Screening crystals of space group P4/mmm that contain fluorine by shear modulus, elastic constant C12, elastic constant C33 and maximum zone-centre phonon frequency without LO shift

For each of 6 crystals of space group P4/mmm that contain fluorine, we calculated the shear modulus, elastic constant C12, elastic constant C33 and maximum zone-centre phonon frequency without LO shift with PBEsol, using GPAW.

| crystal | shear modulus (GPa) | C12 (GPa) | C33 (GPa) | max. phonon at Γ, no LO shift (cm⁻¹) |
|---|---|---|---|---|
| K2PtF4 | 12.23 | 13.66 | 40.0 | 535 |
| Tl2BrF | 7.42 | 26.29 | 50.2 | 94 |
| K4HF3 | 16.18 | 21.82 | 57.2 | 716 |
| CsGeI2F | 15.47 | 6.16 | 72.4 | 132 |
| YH2F | 20.09 | 3.62 | 227.7 | 1404 |
| HfTeF2 | 40.81 | 10.48 | 262.7 | 455 |

Crystals with a higher elastic constant C33 tend to have a lower elastic constant C12, though not without exceptions. The rule does not hold for every pair. Although Tl2BrF has the higher elastic constant C33 (50.2 GPa, compared with 40.0 GPa for K2PtF4), its elastic constant C12 of 26.29 GPa is higher than the 13.66 GPa of K2PtF4. Of all the crystals in the table, Tl2BrF has the highest elastic constant C12 (26.29 GPa) and YH2F has the lowest elastic constant C12 (3.62 GPa).